# Mean nearest-neighbour distance, maximum zone-centre phonon frequency without LO shift and density in crystals that contain selenium from calculations

I calculated the mean nearest-neighbour distance, maximum zone-centre phonon frequency without LO shift and density of 6 crystals that contain selenium with MACE-MPA-0. The program used was MACE 0.3.16. The results are collected in the table.

| crystal | structure | mean nearest-neighbour distance (Å) | max. phonon at Γ, no LO shift (cm⁻¹) | density (g/cm³) |
|---|---|---|---|---|
| SnPb6Se7 | I4/mmm | 3.0820 | 155.98 | 7.61 |
| La2CoNiSe6 | R-3 | 2.5804 | 166.80 | 6.68 |
| SnSe2 | rutile | 2.7067 | 168.62 | 5.41 |
| NaLiCu2Se2 | P4mm | 2.6423 | 211.00 | 4.74 |
| CaSe | rock salt | 2.9872 | 157.05 | 3.71 |
| Na6SeC | P-6m2 | 2.7396 | 313.08 | 2.04 |

The density ranges from 2.04 g/cm³ for Na6SeC to 7.61 g/cm³ for SnPb6Se7. The columns for density and maximum zone-centre phonon frequency without LO shift show a trend. The maximum zone-centre phonon frequency without LO shift mostly decreases as the density increases. The trend does not hold for SnSe2 and CaSe. SnSe2 has a density of 5.41 g/cm³, while CaSe has 3.71 g/cm³. However, SnSe2 has a maximum zone-centre phonon frequency without LO shift of 168.62 cm⁻¹, which is higher than the 157.05 cm⁻¹ of CaSe.